### Crystals of three elements: formation energy, effective electron mass and band gap

The following table holds calculated values. It gives the formation energy, effective electron mass and band gap for 10 crystals of three elements. The calculations used PBEsol in SIESTA 5.4.2. The column for mean atomic mass needs no calculation. It is taken from the chemical formula.

```
crystal   structure  mean atomic mass (u)  formation energy (eV/atom)  electron mass (mₑ)  band gap (eV)
LiSbS3          R3c                  45.0                       −0.44                 0.6          0.403
Mg6AsP3        R-3m                  31.4                       −0.42                 0.3          0.534
CdPb4Se5      I-4m2                 133.6                       −0.34                 0.7          0.676
In2CdSe4        I-4                  94.0                       −0.55                 0.1          0.813
Ag3PS4       Pmn2_1                  60.4                       −0.21                 0.2          1.248
Li4IN          R-3m                  28.1                       −0.87                 0.4          1.708
SrTiO3       I4/mcm                  36.7                       −3.43                 0.5          1.886
Al2TeS2      I4_1md                  49.1                       −0.90                 0.4          2.487
Si3SnO8        Immm                  27.6                       −2.45                 0.4          3.151
ZnSiO3          R-3                  28.3                       −2.27                 0.3          3.934
```

Among these crystals, the effective electron mass is largest for CdPb4Se5 (0.7 mₑ). It is smallest for In2CdSe4 (0.1 mₑ). Sorting these crystals by band gap gives no clear pattern in the effective electron mass.